Table of distance to the site's neighbours, maximum gap near the Fermi level and change in volume per atom, sodium-doped crystals

For 8 sodium-doped crystals I calculated distance to the site's neighbours, maximum gap near the Fermi level and change in volume per atom with r2SCAN+rVV10. The runs were done in the unnamed plane-wave code, and the results are in the table.

```
crystal	crystal structure	defect	mean distance to neighbours (Å)	max. gap near the Fermi level (eV)	change in volume (%)
Ba4Zr3O10	I4/mmm	Na-doped, cell of 34 atoms	2.908	3.7	-0.7
PbTe	rock salt	Na-doped, cell of 32 atoms	3.228	1.0	-1.2
InSe	P6_3/mmc	Na-doped, cell of 32 atoms	3.061	0.3	0.3
GeSb2Te4	R3m	Na-doped, cell of 49 atoms	3.076	0.2	0.0
SrCl2	fluorite	Na-doped, cell of 48 atoms	3.012	5.8	-0.4
SnPb5Te4S2	Pm	Na-doped, cell of 24 atoms	3.108	0.6	-1.5
LiO	P6_3/mmc	Na-doped, cell of 72 atoms	2.223	2.8	1.7
BiFeO3	R3c	Na-doped, cell of 40 atoms	2.210	0.6	0.4
```

The largest change in volume per atom in the table belongs to Na-doped LiO (1.7 %), the smallest to Na-doped SnPb5Te4S2 (-1.5 %). In most cases, the crystal with the larger change in volume per atom has the smaller distance to the site's neighbours. The tendency breaks for Na-doped InSe and Na-doped Ba4Zr3O10. Although the change in volume per atom of Na-doped InSe (0.3 %) is larger than that of Na-doped Ba4Zr3O10 (-0.7 %), the distance to the site's neighbours of Na-doped InSe (3.061 Å) is larger than that of Na-doped Ba4Zr3O10 (2.908 Å). For the 3 entries that contain tellurium, the average change in volume per atom comes to -0.9 %, and for the remainder to 0.3 %.